Using MACE 0.3.16 with MACE-MPA-0, I obtained mean nearest-neighbour distance and formation energy for 11 crystals of space group Immm. These are listed in the table.

```
crystal  mean nearest-neighbour distance (Å)  formation energy (eV/atom)
Sc2InN3                               2.2456                     -1.1994
Ag8S                                  2.5930                      0.1500
ZrHf2O6                               2.1995                     -3.5896
Mn2Co3                                2.4938                      0.0385
Sn5SeS4                               2.9299                     -0.4076
V3B4                                  1.9612                     -0.8175
HfTa2C3                               2.2477                     -0.8159
ZnSn2O3                               2.1432                     -1.2418
GeSnO4                                1.9502                     -1.7613
Cu2Ru                                 2.5201                      0.3046
TiGeO4                                1.8357                     -2.3940
```

As a rule, the mean nearest-neighbour distance is larger where the formation energy is higher, though not in every case. V3B4 and ZrHf2O6 are an exception. V3B4 has the higher formation energy (-0.8175 eV/atom against -3.5896 eV/atom). Yet its mean nearest-neighbour distance is smaller, at 1.9612 Å against 2.1995 Å. The largest mean nearest-neighbour distance in the table belongs to Sn5SeS4 (2.9299 Å), the smallest to TiGeO4 (1.8357 Å).